## Copper-doped crystals, calculated maximum atomic spin moment and maximum gap near the Fermi level

For 10 copper-doped crystals, the maximum atomic spin moment and maximum gap near the Fermi level were calculated with HSE06 in VASP 6.6.1 and are given in the table. All calculations use structures relaxed earlier with PBE.

\begin{tabular}{lrrrr}
\hline
crystal & crystal structure & defect & max. spin moment of an atom (μB) & max. gap near the Fermi level (eV) \\
\hline
MnCO3 & R-3c & Cu-doped, cell of 40 atoms & 4.6 & 3.3 \\
CdAl2O4 & spinel & Cu-doped, cell of 28 atoms & 0.6 & 2.7 \\
MgZn5S6 & Cm & Cu-doped, cell of 36 atoms & 0.5 & 2.3 \\
Cd2SnO4 & Pbam & Cu-doped, cell of 28 atoms & 0.7 & 1.9 \\
MgZnO2 & P3m1 & Cu-doped, cell of 32 atoms & 0.6 & 1.6 \\
Cs4PdPtC4 & P-3m1 & Cu-doped, cell of 40 atoms & 0.0 & 1.5 \\
MgZnCd2Te4 & I-4 & Cu-doped, cell of 32 atoms & 0.2 & 1.5 \\
Ga2CdTe4 & I-4 & Cu-doped, cell of 35 atoms & 0.2 & 1.4 \\
ZnCd2HgSe4 & Cm & Cu-doped, cell of 32 atoms & 0.2 & 0.8 \\
CdHgS2 & Cm & Cu-doped, cell of 36 atoms & 0.4 & 0.5 \\
\hline
\end{tabular}

As a rule, a larger maximum atomic spin moment goes with a larger maximum gap near the Fermi level, though not in every case. Compare Cu-doped CdHgS2 with Cu-doped Cs4PdPtC4: maximum atomic spin moment 0.4 μB against 0.0 μB, maximum gap near the Fermi level 0.5 eV against 1.5 eV. The maximum atomic spin moment of Cu-doped CdHgS2 is larger, yet its maximum gap near the Fermi level is smaller. Of all entries, Cu-doped MnCO3 has the largest maximum gap near the Fermi level, at 3.3 eV, and Cu-doped CdHgS2 the smallest, at 0.5 eV. Mean maximum gap near the Fermi level: 2.4 eV for the 4 crystals that contain oxygen, 1.3 eV for the rest.